### Crystals of four elements: longitudinal speed of sound and mean nearest-neighbour distance

We report here the longitudinal speed of sound and mean nearest-neighbour distance of 12 crystals of four elements, as calculated at the PET-OMat-S level in UPET 0.3.1.

```
crystal      structure  longitudinal speed of sound (km/s)  mean nearest-neighbour distance (Å)
Sc2V2CoCu       P4/mmm                               5.347                                2.675
TiRuBi2O6          R-3                               4.863                                2.081
Y3Au3Se5S           R3                               2.714                                2.668
TaNb2V3N6          P-6                               7.978                                1.994
Y2AlGa3N6           P1                               6.761                                1.990
Al5InAs5P           Cm                               5.535                                2.455
Hf4Ti3IrSi8         Pm                               5.505                                2.534
CoNi2IrSi4      P2_1/m                               5.908                                2.321
MgCd3Cu2O6        P31m                               4.645                                2.036
MgZnCd2Te4          Cm                               3.310                                2.764
MgZnCd2Se4          P1                               3.852                                2.564
NaScZn4As4        P2/m                               4.480                                2.575
```

The mean nearest-neighbour distance broadly decreases as the longitudinal speed of sound increases across the table. Sc2V2CoCu and MgZnCd2Se4 depart from this pattern: with 5.347 km/s against 3.852 km/s, Sc2V2CoCu has the higher longitudinal speed of sound, yet its mean nearest-neighbour distance of 2.675 Å is larger than the 2.564 Å found for MgZnCd2Se4. The largest mean nearest-neighbour distance in the table is that of MgZnCd2Te4 (2.764 Å), and the smallest is that of Y2AlGa3N6 (1.990 Å).

Not all of the crystals listed need be obtainable in practice. Calculations such as these do not address that question, and some of the structures exist only on paper.